The values below are calculated, not measured. They give the minimum optical phonon frequency, density and minimum direct gap of 10 crystals of space group P-4m2 that contain arsenic, from PBE runs in VASP.

| crystal | min. optical phonon at Γ (cm⁻¹) | density (g/cm³) | minimum direct gap (eV) |
|---|---|---|---|
| Ga4AsP3 | 77.2 | 4.31 | 1.2 |
| Al4AsP3 | 96.3 | 2.66 | 1.5 |
| GaInAsP | 51.9 | 4.82 | 0.2 |
| Al4Sb3As | 58.7 | 3.99 | 0.9 |
| GaBAs2 | 110.6 | 5.18 | 0.6 |
| Al3InAs4 | 56.8 | 4.13 | 1.0 |
| Al3Sb2As | 48.3 | 3.96 | 0.8 |
| Al3BAs4 | 76.9 | 3.86 | 0.9 |
| GaAl3As4 | 73.2 | 3.96 | 1.3 |
| In4AsP3 | 51.6 | 4.79 | 0.2 |

Of all crystals here, GaBAs2 has the highest density. Its value is 5.18 g/cm³. The lowest density belongs to Al4AsP3, with 2.66 g/cm³. As a rule, the density is lower where the minimum direct gap is larger. The rule does not always hold. Compare Ga4AsP3 and Al3Sb2As: minimum direct gap 1.2 eV and 0.8 eV, density 4.31 g/cm³ and 3.96 g/cm³. Here the crystal with the larger minimum direct gap has the higher density, against the trend. Split the table in two. The 6 crystals that contain aluminium have a mean density of 3.76 g/cm³. The remaining ones average 4.78 g/cm³. The density increases steadily along Al4AsP3 2.66 g/cm³, Ga4AsP3 4.31 g/cm³, In4AsP3 4.79 g/cm³. Here one element goes down a group of the periodic table.